**Bulk modulus, volume per atom and longitudinal speed of sound for a set of crystals of space group I-4**

The bulk modulus, volume per atom and longitudinal speed of sound of 15 crystals of space group I-4 were computed with UPET 0.3.1, using PET-OMAD-S, and are shown in the following table.

```json
[
  {"crystal": "Ca2WSeO8", "bulk modulus (GPa)": 84.60, "volume per atom (Å³)": 12.5, "longitudinal speed of sound (km/s)": 5.1},
  {"crystal": "TiZnCuAgS4", "bulk modulus (GPa)": 77.55, "volume per atom (Å³)": 19.6, "longitudinal speed of sound (km/s)": 4.9},
  {"crystal": "ZnGa2S4", "bulk modulus (GPa)": 46.49, "volume per atom (Å³)": 20.4, "longitudinal speed of sound (km/s)": 4.8},
  {"crystal": "BaSrMo2O8", "bulk modulus (GPa)": 63.86, "volume per atom (Å³)": 15.4, "longitudinal speed of sound (km/s)": 4.5},
  {"crystal": "SrCaW2O8", "bulk modulus (GPa)": 75.16, "volume per atom (Å³)": 13.6, "longitudinal speed of sound (km/s)": 4.3},
  {"crystal": "GaPO4", "bulk modulus (GPa)": 24.55, "volume per atom (Å³)": 15.1, "longitudinal speed of sound (km/s)": 4.2},
  {"crystal": "Si2Ge4SnPb", "bulk modulus (GPa)": 58.72, "volume per atom (Å³)": 25.1, "longitudinal speed of sound (km/s)": 4.2},
  {"crystal": "Al2HgS4", "bulk modulus (GPa)": 39.93, "volume per atom (Å³)": 22.1, "longitudinal speed of sound (km/s)": 4.1},
  {"crystal": "Ba2WMoO8", "bulk modulus (GPa)": 60.03, "volume per atom (Å³)": 16.5, "longitudinal speed of sound (km/s)": 4.0},
  {"crystal": "Li2AlGaSe4", "bulk modulus (GPa)": 37.72, "volume per atom (Å³)": 22.9, "longitudinal speed of sound (km/s)": 3.9},
  {"crystal": "ZnHgSiS4", "bulk modulus (GPa)": 41.39, "volume per atom (Å³)": 21.1, "longitudinal speed of sound (km/s)": 3.9},
  {"crystal": "AlGaCu2Te4", "bulk modulus (GPa)": 54.41, "volume per atom (Å³)": 27.0, "longitudinal speed of sound (km/s)": 3.8},
  {"crystal": "CuAgHgSiSe4", "bulk modulus (GPa)": 61.22, "volume per atom (Å³)": 23.5, "longitudinal speed of sound (km/s)": 3.7},
  {"crystal": "AgAuHgSiTe4", "bulk modulus (GPa)": 49.23, "volume per atom (Å³)": 30.6, "longitudinal speed of sound (km/s)": 3.1},
  {"crystal": "In2CdTe4", "bulk modulus (GPa)": 24.74, "volume per atom (Å³)": 34.4, "longitudinal speed of sound (km/s)": 2.7}
]
```

Crystals with a higher longitudinal speed of sound mostly have a smaller volume per atom. One exception is Si2Ge4SnPb. Its longitudinal speed of sound is higher than that of ZnHgSiS4 (4.2 km/s against 3.9 km/s), and still its volume per atom, at 25.1 Å³, is larger than that of ZnHgSiS4, at 21.1 Å³. Of the crystals in the table, In2CdTe4 has the largest volume per atom (34.4 Å³) and Ca2WSeO8 the smallest (12.5 Å³). The 3 crystals that contain tellurium have a mean volume per atom of 30.7 Å³. For the others, the mean is 19.0 Å³.